# Calculated outward shift of the neighbours and maximum gap near the Fermi level for point defects in crystals that contain aluminium

The table below lists the outward shift of the neighbours and maximum gap near the Fermi level of 10 point defects in crystals that contain aluminium, all calculated with r2SCAN in VASP 6.6.1.

| crystal | crystal structure | defect | mean outward shift of neighbours (Å) | max. gap near the Fermi level (eV) |
|---|---|---|---|---|
| Al3As2P | Imm2 | As-on-P antisite, cell of 30 atoms | 0.06 | 1.780 |
| Al2GaSb2As | Imm2 | Ga-on-As antisite, cell of 30 atoms | −0.01 | 0.851 |
| Y3Sc2AlN6 | P3m1 | N vacancy (site 5 of 6), cell of 35 atoms | 0.09 | 0.834 |
| Al4As3P | R3m | P-on-As antisite (site 1 of 3), cell of 32 atoms | −0.05 | 1.712 |
| MgZnAl2Ga2O8 | Imm2 | Mg-on-Ga antisite, cell of 28 atoms | 0.05 | 4.407 |
| AlIn2N3 | P3m1 | N vacancy (site 4 of 6), cell of 35 atoms | 0.20 | 0.709 |
| AlAs | zinc blende | As vacancy, cell of 31 atoms | −0.20 | 1.310 |
| InAlSb2 | P3m1 | Al-on-Sb antisite (next to 1 Al and 3 In), cell of 36 atoms | −0.12 | 0.575 |
| AlGa2In2As5 | Cm | Al-on-Ga antisite (site 2 of 2), cell of 30 atoms | 0.00 | 0.873 |
| ScAl3N4 | Pm-3m | Sc-on-Al antisite, cell of 32 atoms | 0.09 | 1.888 |

Outward shift of the neighbours and maximum gap near the Fermi level don't seem to be connected in any obvious way here. The largest outward shift of the neighbours in the table belongs to the N vacancy in AlIn2N3 (0.20 Å). The smallest belongs to the As vacancy in AlAs (−0.20 Å). Averaged over the 3 crystals that contain nitrogen, the outward shift of the neighbours comes to 0.13 Å, compared with −0.04 Å for the remaining ones.